For 8 crystals of space group R-3m, the maximum zone-centre phonon frequency without LO shift and volume per atom given here were computed at the optB88-vdW level using SIESTA.

\begin{tabular}{lrr}
\hline
crystal & max. phonon at Γ, no LO shift (cm⁻¹) & volume per atom (Å³) \\
\hline
Ba2N & 316 & 33.2 \\
HfNCl & 618 & 17.2 \\
CaCN2 & 2012 & 14.6 \\
AlCu2Ag & 291 & 14.2 \\
ZnSnN2 & 532 & 11.8 \\
GaInN2 & 527 & 11.7 \\
ZnGeN2 & 611 & 10.0 \\
ZnSiN2 & 701 & 8.9 \\
\hline
\end{tabular}

The maximum zone-centre phonon frequencies without LO shift range from 291 cm⁻¹ for AlCu2Ag to 2012 cm⁻¹ for CaCN2. The maximum zone-centre phonon frequency without LO shift and the volume per atom appear to be unrelated for the crystals considered here. Going down the group, the maximum zone-centre phonon frequency without LO shift falls with every step (ZnSiN2 701 cm⁻¹, ZnGeN2 611 cm⁻¹, ZnSnN2 532 cm⁻¹).